**Calculated density of states near the Fermi level, mean nearest-neighbour distance and density of crystals that contain tin**

For 16 crystals that contain tin, the density of states near the Fermi level, mean nearest-neighbour distance and density were computed with SCAN. The program used was GPAW. The table summarises the results. The mean atomic mass is included for comparison. It is fixed by the formula and is not a computed result.

| crystal | structure | DOS within 0.2 eV of the Fermi level (states/eV per atom) | mean nearest-neighbour distance (Å) | density (g/cm³) | mean atomic mass (u) |
|---|---|---|---|---|---|
| CaZrIn3Sn3 | P4mm | 0.40 | 3.177 | 7.14 | 104 |
| SnSb | rock salt | 0.46 | 3.055 | 7.00 | 120 |
| SnP | rock salt | 0.32 | 2.777 | 5.80 | 75 |
| SnAs | rock salt | 0.32 | 2.871 | 6.80 | 97 |
| Si3Ge4Sn | P3m1 | 0.06 | 2.426 | 4.46 | 62 |
| MgSn | rock salt | 0.58 | 2.954 | 4.60 | 72 |
| Cu2AuSn | F-43m | 0.21 | 2.732 | 11.71 | 111 |
| SrSn2 | P6/mmm | 0.45 | 3.148 | 5.53 | 108 |
| AlAu2Sn | P-6m2 | 0.27 | 2.702 | 11.16 | 135 |
| MgCuSn | half-Heusler | 0.33 | 2.661 | 5.91 | 69 |
| LiMgSn | half-Heusler | 0.41 | 2.761 | 3.84 | 50 |
| Ni2CuSn | F-43m | 0.53 | 2.558 | 9.65 | 75 |
| SnBi | rock salt | 0.52 | 3.140 | 8.79 | 164 |
| Ba3SiGe2Sn3 | R32 | 0.44 | 3.013 | 5.45 | 105 |
| GeSn | P-3m1 | 0.22 | 2.614 | 5.55 | 96 |
| Ge5Sn3 | P-43m | 0.05 | 2.554 | 5.51 | 90 |

There is a general tendency for the density to be higher where the mean atomic mass is higher. Not every crystal fits this picture. For SrSn2 the mean atomic mass is 108 u, which is higher than the 75 u of Ni2CuSn, but for Ni2CuSn the density is 9.65 g/cm³, and that of SrSn2, 5.53 g/cm³, is lower.

SrSn2 is less dense than Ni2CuSn even though its atoms are heavier. The reason is that they take up more room, with a volume per atom of 32.5 Å³ against 12.9 Å³. Density is the mean atomic mass divided by the volume per atom, so the larger volume more than offsets the heavier atoms. The series SnP 5.80 g/cm³, SnAs 6.80 g/cm³, SnSb 7.00 g/cm³, SnBi 8.79 g/cm³ is instructive. Only one element changes, moving down a group of the periodic table, and the density rises at every step.